# Calculated Debye temperature and static permittivity for crystals of three elements

The Debye temperature and static permittivity shown for the following 9 crystals of three elements were obtained by calculation, with PBEsol as the method and VASP as the code.

```
crystal          elastic Debye temperature (K)  static relative permittivity
NaLi3H4 (Pm-3m)                          874.5                         20.53
ScTaO4 (P-1)                             541.5                         19.91
Y2C3N6 (C2/m)                            511.6                         11.14
ScAl3N4 (P-43m)                          726.6                          9.95
KTlI2 (P-3m1)                            103.0                          9.76
MgTeO4 (Cmcm)                            375.8                          8.44
Mg4TeS3 (Cm)                             272.6                          7.41
Mg4CdS5 (I-4m2)                          305.5                          7.15
Na4SeS (Pmmn)                            307.4                          6.98
```

Crystals with a higher static permittivity tend to have a higher Debye temperature as well. The trend does not hold for KTlI2 and Na4SeS. Although KTlI2 has a higher static permittivity (9.76 versus 6.98), its Debye temperature is lower, at 103.0 K compared with 307.4 K. Compare ScAl3N4 (static permittivity 9.95, Debye temperature 726.6 K) with KTlI2 (static permittivity 9.76, Debye temperature 103.0 K): the first property is nearly equal, the second is not. The 3 crystals that contain sulfur have a mean Debye temperature of 295.2 K, while the others have a mean of 522.2 K. Among these crystals, NaLi3H4 has the highest Debye temperature (874.5 K) and KTlI2 the lowest (103.0 K).